Computed distance to the site's neighbours and change in volume per atom for a set of arsenic-doped crystals

What follows is a table of 8 arsenic-doped crystals together with their distance to the site's neighbours and change in volume per atom, each value calculated with PBE+D3(BJ) in the unnamed code.

```
crystal,crystal structure,defect,mean distance to neighbours (Å),change in volume (%)
WMoSe2S2,P3m1,"As-doped, cell of 36 atoms",2.5308,-0.1
InSb3Te6,R3m,"As-doped, cell of 40 atoms",2.7734,-1.4
Bi2TeI,R-3m,"As-doped, cell of 32 atoms",2.8514,-1.9
SiSnS4,P-4m2,"As-doped, cell of 24 atoms",2.3895,0.7
ZrS2,CdI2 type,"As-doped, cell of 27 atoms",2.6964,-1.2
In4TeSeS2,P3m1,"As-doped, cell of 32 atoms",2.6093,-0.7
SiSeS,Pban,"As-doped, cell of 48 atoms",2.3560,-0.6
AgSbI4,P3m1,"As-doped, cell of 24 atoms",2.9831,-1.5
```

Across the table, crystals with a larger change in volume per atom mostly have a smaller distance to the site's neighbours, although the link is not strict. The comparison between As-doped WMoSe2S2 and As-doped SiSeS departs from this pattern, since As-doped WMoSe2S2 has the larger change in volume per atom, −0.1 % against −0.6 %, while its distance to the site's neighbours is larger, 2.5308 Å against 2.3560 Å. Looking at the change in volume per atom column, As-doped SiSnS4 stands at the top with 0.7 %, whereas As-doped Bi2TeI, at −1.9 %, has the smallest change in volume per atom of the table.